Point defects in crystals that contain titanium: maximum gap near the Fermi level and defect formation energy

Below are maximum gap near the Fermi level and defect formation energy for 7 point defects in crystals that contain titanium. They come from calculations with PBEsol, carried out in GPAW 26.7.0.

| crystal | crystal structure | defect | max. gap near the Fermi level (eV) | defect formation energy (eV) |
|---|---|---|---|---|
| TiPtSn | half-Heusler | Pt-on-Sn antisite, cell of 24 atoms | 0.323 | 2.52 |
| TiP2S6 | Fdd2 | P-on-S antisite (site 2 of 3), cell of 36 atoms | 0.559 | 2.14 |
| Ti2BrN2F | – | Ti vacancy (4-fold site), sheet, cell of 23 atoms | 0.616 | 9.92 |
| TiGeO4 | Cmmm | Ge-on-Ti antisite, cell of 24 atoms | 1.515 | 4.25 |
| ZrTiPb2O6 | Amm2 | Pb vacancy, cell of 29 atoms | 1.549 | 3.78 |
| Ba2HfTiO6 | Amm2 | O interstitial, cell of 31 atoms | 2.417 | 1.23 |
| ZrTi3O8 | Pmm2 | O vacancy (site 5 of 6), cell of 47 atoms | 2.463 | 5.56 |

The maximum gap near the Fermi level is largest for the O vacancy in ZrTi3O8, with 2.463 eV, and smallest for the Pt-on-Sn antisite in TiPtSn, with 0.323 eV. Maximum gap near the Fermi level and defect formation energy do not appear to be connected in any clear way here. The energies listed are for neutral defects, where atoms are exchanged with the pure elements.